The following table contains 14 crystals of three elements. For each, the elastic constant C11, formation energy and mean nearest-neighbour distance were computed with PBEsol in VASP 6.6.1.

| crystal | C11 (GPa) | formation energy (eV/atom) | mean nearest-neighbour distance (Å) |
|---|---|---|---|
| Ca2BrCl3 (P-6m2) | 32.39 | -2.196 | 2.6638 |
| AlIn4P5 (R3m) | 122.64 | -0.260 | 2.4860 |
| SiGeSn2 (P-4m2) | 107.05 | 0.086 | 2.6138 |
| LuAlN2 (P4/mmm) | 436.79 | -1.405 | 2.2268 |
| HfGaAu2 (Heusler) | 148.36 | -0.437 | 2.8320 |
| K3Cu3Sb2 (R-3m) | 38.69 | -0.179 | 2.9014 |
| SrAl2Bi2 (P6_3/mmc) | 74.75 | -0.255 | 2.8251 |
| ZnSiO3 (R32) | 367.07 | -2.176 | 1.8376 |
| SrMnO3 (cubic perovskite) | 327.91 | -2.354 | 2.0518 |
| ZnGeO3 (R-3c) | 238.59 | -1.438 | 1.7978 |
| Pd6SiGe2 (P-6) | 242.97 | -0.631 | 2.4790 |
| Mg2HgO3 (I4/mmm) | 242.26 | -1.781 | 2.1151 |
| TaNbN (P3m1) | 459.97 | -0.972 | 2.1525 |
| SiGe2Sn (P-4m2) | 121.91 | 0.065 | 2.4806 |

The elastic constant C11 ranges from 32.39 GPa for Ca2BrCl3 to 459.97 GPa for TaNbN. Across the table, the mean nearest-neighbour distance tends to decrease as the elastic constant C11 increases, though not in every case. The tendency does not hold for LuAlN2 and ZnGeO3: with 436.79 GPa the elastic constant C11 of LuAlN2 is higher than the 238.59 GPa of ZnGeO3, while the mean nearest-neighbour distance of LuAlN2, 2.2268 Å, is larger than that of ZnGeO3, 1.7978 Å. The comparison of HfGaAu2 with SiGeSn2 gives a further counterexample. Here HfGaAu2 has the higher elastic constant C11 (148.36 GPa versus 107.05 GPa), and its mean nearest-neighbour distance, at 2.8320 Å, is nevertheless larger than the value of 2.6138 Å for SiGeSn2.